Calculated maximum gap near the Fermi level and maximum atomic spin moment for point defects in crystals that contain magnesium

We calculated the maximum gap near the Fermi level and maximum atomic spin moment for 8 point defects in crystals that contain magnesium, using PBE in Quantum ESPRESSO 7.5, and collected the results in the table that follows.

| crystal | crystal structure | defect | max. gap near the Fermi level (eV) | max. spin moment of an atom (μB) |
|---|---|---|---|---|
| Mg2SiGeO6 | R3 | Al-doped, cell of 40 atoms | 4.51 | 0.079 |
| SrMgF4 | Cmc2_1 | Na-doped, cell of 24 atoms | 6.77 | 0.149 |
| MgZnO2 | Cm | 5.56% N | 1.07 | 0.544 |
| MgO | I4/mmm | N-doped, −1.2% biaxial strain in the (001) plane, cell of 32 atoms | 3.59 | 0.563 |
| Mg2As2O7 | C2/m | 4.76% P | 1.02 | 0.369 |
| MgZnSe2 | P-4m2 | 12.5% Fe | 0.94 | 3.232 |
| MgZnGeO4 | C2/m | 12.5% N | 1.56 | 0.409 |
| MgZn2O3 | Cm | Ni-doped, cell of 36 atoms | 0.61 | 1.505 |

If you sort by maximum atomic spin moment, the maximum gaps near the Fermi level tend to drop as you go, so a larger maximum atomic spin moment mostly goes with a smaller maximum gap near the Fermi level. Compare N-doped MgO with Mg2As2O7 with 4.76% P. The maximum atomic spin moment is larger for N-doped MgO (0.563 μB against 0.369 μB), but the maximum gap near the Fermi level of N-doped MgO is larger (3.59 eV against 1.02 eV). If you run down the column, Na-doped SrMgF4 has the largest maximum gap near the Fermi level at 6.77 eV, and Ni-doped MgZn2O3 has the smallest at 0.61 eV. Averaged over the 4 crystals that contain zinc, the maximum gap near the Fermi level is 1.04 eV. For the remaining ones it is 3.97 eV.